## Distance to the site's neighbours and change in volume per atom of point defects in crystals that contain arsenic

Using GPAW 26.7.0 and PBEsol, we calculated the distance to the site's neighbours and change in volume per atom of 6 point defects in crystals that contain arsenic, and the table that follows lists them for each crystal.

| crystal | crystal structure | defect | mean distance to neighbours (Å) | change in volume (%) |
|---|---|---|---|---|
| Al2InAsP2 | P3m1 | O-doped, cell of 24 atoms | 2.217 | -3.4 |
| Al2Ga4SbAs5 | P3m1 | 25% Be | 2.348 | -2.4 |
| AlInAs2 | P-4m2 | 25% Sn | 2.673 | 1.3 |
| CaMgAsI | Pmm2 | S-doped, cell of 32 atoms | 2.593 | -1.0 |
| Al2Ga2InAs5 | R3m | 20% Ge | 2.524 | 1.0 |
| In4SbAs3 | Amm2 | 16.7% Sn | 2.748 | 2.5 |

The distance to the site's neighbours ranges from 2.217 Å for O-doped Al2InAsP2 up to 2.748 Å for In4SbAs3 with 16.7% Sn. On the whole, the change in volume per atom rises along with the distance to the site's neighbours: where the distance to the site's neighbours is larger, the change in volume per atom is usually larger too. Contrary to this tendency, S-doped CaMgAsI has a larger distance to the site's neighbours than Al2Ga2InAs5 with 20% Ge (2.593 Å against 2.524 Å), while its change in volume per atom is smaller (-1.0 % against 1.0 %).